## Elastic constant C44 and mean nearest-neighbour distance of crystals of space group P4/mmm

This table gives 9 crystals of space group P4/mmm and their elastic constant C44 and mean nearest-neighbour distance. All values come from PET-MAD-S 1.6 calculations run in UPET.

| crystal | C44 (GPa) | mean nearest-neighbour distance (Å) |
|---|---|---|
| Pb2SbBr | 0.68 | 3.156 |
| InPt6Sb | 64.75 | 2.851 |
| TaVCN | 81.49 | 2.144 |
| NaCuI2 | 13.46 | 3.012 |
| MgHgS2 | 33.08 | 2.691 |
| TiRu2W | 92.74 | 2.646 |
| InPt6As | 44.99 | 2.792 |
| MoTeO6 | 72.81 | 1.892 |
| MoTe2O9 | 74.19 | 1.893 |

Most crystals with a larger mean nearest-neighbour distance show a lower elastic constant C44. Compare TiRu2W and MoTeO6. The mean nearest-neighbour distance is 2.646 Å for TiRu2W and 1.892 Å for MoTeO6. The elastic constant C44 is 92.74 GPa for TiRu2W and 72.81 GPa for MoTeO6. So TiRu2W has the larger mean nearest-neighbour distance but the higher elastic constant C44. The comparison of InPt6Sb with MgHgS2 also runs against the tendency. The mean nearest-neighbour distance of InPt6Sb is 2.851 Å, and that of MgHgS2 is 2.691 Å. The elastic constant C44 of InPt6Sb, however, is higher, at 64.75 GPa compared with 33.08 GPa. TiRu2W has the highest elastic constant C44 in the table (92.74 GPa). The lowest belongs to Pb2SbBr (0.68 GPa). The mean nearest-neighbour distance of MgHgS2 and TiRu2W is nearly the same (2.691 Å and 2.646 Å). Their elastic constant C44 values, 33.08 GPa and 92.74 GPa, are clearly apart.